## Crystals of space group P4/mmm compared by minimum optical phonon frequency and formation energy

We calculated the minimum optical phonon frequency and formation energy of 8 crystals of space group P4/mmm with r2SCAN. The calculations used the unnamed code. The table gives the results.

| crystal | min. optical phonon at Γ (cm⁻¹) | formation energy (eV/atom) |
|---|---|---|
| CaZr2SnO6 | -186.8 | -2.9356 |
| Ba2HfPbO6 | 78.8 | -2.7757 |
| Zr2TiTaN4 | 126.6 | -1.6676 |
| CuSnPF | -51.1 | -0.7228 |
| LiLaIn6 | 49.9 | -0.3685 |
| Rh2WMo | 125.3 | -0.1732 |
| TaVW2 | 139.2 | -0.0333 |
| ZnAg | 152.2 | -0.0289 |

For formation energy, ZnAg stands at the top with -0.0289 eV/atom. CaZr2SnO6 stands at the bottom with -2.9356 eV/atom. A trend links the two properties. When the formation energy is higher, the minimum optical phonon frequency is usually higher as well. Compare CuSnPF with Ba2HfPbO6. The formation energy of CuSnPF is higher, at -0.7228 eV/atom against -2.7757 eV/atom. But its minimum optical phonon frequency is lower, at -51.1 cm⁻¹ against 78.8 cm⁻¹. In the phonon table, a negative frequency represents an imaginary one. An imaginary frequency implies that the structure is unstable in this form.